### Crystals that contain cobalt: calculated net spin moment per atom and degree of spin polarisation near the Fermi level

For 13 crystals that contain cobalt, we calculated the net spin moment per atom and degree of spin polarisation near the Fermi level with revPBE, using SIESTA, and the results are collected in the table below. The calculations start from structures that had already been relaxed with PBE.

```
crystal             net moment per atom (μB)  degree of spin polarisation (%)
La2MnCoO6 (Fm-3m)                       0.59                               84
AlCo2Cu (P4/mmm)                        0.34                               72
Fe3Co2Pd (Cmmm)                         2.10                               72
Fe3Co2Pt (Cmmm)                         2.08                               72
FeCo9 (P-6m2)                           1.70                               66
MnCoPd2 (Cm)                            1.59                               62
Co3Rh (Cmmm)                            1.47                               61
ZnCo (P6/mmm)                           0.65                               43
MnFe3Co2 (P4/mmm)                       2.10                               30
MnFe3Co2 (Cmmm)                         2.19                               27
FeCo2NiB4 (Pm)                          0.05                               26
Ba2MnCoO6 (P4/mmm)                      0.59                               25
FeCo2SnC (P4/mmm)                       0.51                                4
```

Across these crystals, knowing the net spin moment per atom says little about the degree of spin polarisation near the Fermi level. With an almost equal net spin moment per atom, 2.08 μB for Fe3Co2Pt and 2.10 μB for MnFe3Co2 (P4/mmm), the two crystals still differ clearly in their degree of spin polarisation near the Fermi level: 72 % against 30 %. These results do not indicate whether each crystal can be made in practice, and some of the structures exist only on paper.